The table below lists the maximum zone-centre phonon frequency without LO shift and mean nearest-neighbour distance of 9 crystals that contain selenium. I calculated all values with HSE06 in the unnamed code.

| crystal | max. phonon at Γ, no LO shift (cm⁻¹) | mean nearest-neighbour distance (Å) |
|---|---|---|
| P2SeO2 (I4/mmm) | 506.83 | 2.1714 |
| As2SeO2 (I4/mmm) | 463.75 | 2.2742 |
| Bi2SeO2 (I4/mmm) | 438.37 | 2.5027 |
| Al2CuAsSe2 (I-4m2) | 410.06 | 2.4331 |
| TiSe2 (P4_2/mnm) | 331.48 | 2.4751 |
| VSe (WC type) | 324.00 | 2.4777 |
| IrSe2 (rutile) | 288.65 | 2.4452 |
| ZnBiAsSe (R3m) | 230.56 | 2.5637 |
| CdSnPb2Se4 (R3m) | 161.31 | 2.9760 |

As a rule, where the maximum zone-centre phonon frequency without LO shift is higher, the mean nearest-neighbour distance is smaller. Compare Bi2SeO2 with IrSe2: with maximum zone-centre phonon frequency without LO shift values of 438.37 cm⁻¹ and 288.65 cm⁻¹, the maximum zone-centre phonon frequency without LO shift of Bi2SeO2 is higher. Its mean nearest-neighbour distance, however, is larger, at 2.5027 Å against 2.4452 Å. Of all entries, CdSnPb2Se4 has the largest mean nearest-neighbour distance, at 2.9760 Å, and P2SeO2 the smallest, at 2.1714 Å.